The following table gives calculated minimum direct gaps for 14 crystals with the rock-salt structure. The calculations used GLLB-SC as implemented in GPAW. The geometries used here come from an earlier relaxation with PBE. Mean atomic masses in the table follow from the formulas and are not outputs of the calculations.

```
crystal  minimum direct gap (eV)  mean atomic mass (u)
PbSe                        1.10                   143
YN                          1.97                    51
CaTe                        4.23                    84
TlCl                        4.65                   120
SrSe                        5.03                    83
CaSe                        5.05                    60
CaS                         5.50                    36
MgS                         6.17                    28
SrO                         7.04                    52
CaO                         7.65                    28
KH                          7.73                    20
NaBr                        7.80                    51
LiBr                        8.32                    43
NaH                         8.61                    12
```

In most pairs of crystals, the one whose mean atomic mass is higher has the smaller minimum direct gap. One departure from the trend concerns NaBr and MgS. The mean atomic mass is 51 u for NaBr and 28 u for MgS, while the minimum direct gap is 7.80 eV and 6.17 eV respectively, so the minimum direct gap of NaBr is larger.